Crystals of three elements compared by effective electron mass, mean nearest-neighbour distance and density

For 11 crystals of three elements, the effective electron mass, mean nearest-neighbour distance and density were calculated with PBE+U, using SIESTA 5.4.2. The results are collected in the table that follows. The mean atomic mass in the table is not a result of the calculations. It follows directly from the chemical formula.

| crystal | mean atomic mass (u) | electron mass (mₑ) | mean nearest-neighbour distance (Å) | density (g/cm³) |
|---|---|---|---|---|
| MnHO2 (P2_1/c) | 21.99 | 1.61 | 1.38 | 4.2 |
| WSO6 (P4mm) | 38.99 | 1.25 | 1.63 | 5.0 |
| NbVO5 (Cm) | 31.98 | 1.47 | 1.78 | 3.9 |
| TiGe2O6 (C2) | 32.12 | 1.08 | 1.79 | 3.5 |
| HfTiO4 (Pmc2_1) | 48.39 | 1.66 | 1.92 | 4.2 |
| TaSbO5 (C2/m) | 54.67 | 0.40 | 1.95 | 6.3 |
| YCuO2 (R-3m) | 46.11 | 0.66 | 1.97 | 4.9 |
| ZrHf3O8 (C222) | 62.89 | 0.64 | 2.07 | 7.3 |
| CaZrO3 (Imma) | 35.86 | 0.69 | 2.15 | 4.4 |
| HfNF (half-Heusler) | 70.50 | 1.17 | 2.25 | 10.1 |
| Ba3HfO5 (I4/mcm) | 74.50 | 0.40 | 2.31 | 6.4 |

As a rule, though not without exceptions, the mean nearest-neighbour distance rises with the mean atomic mass. One departure from the rule concerns HfTiO4 and CaZrO3. Although HfTiO4 has the higher mean atomic mass (48.39 u, compared with 35.86 u), its mean nearest-neighbour distance of 1.92 Å is smaller than the 2.15 Å of CaZrO3.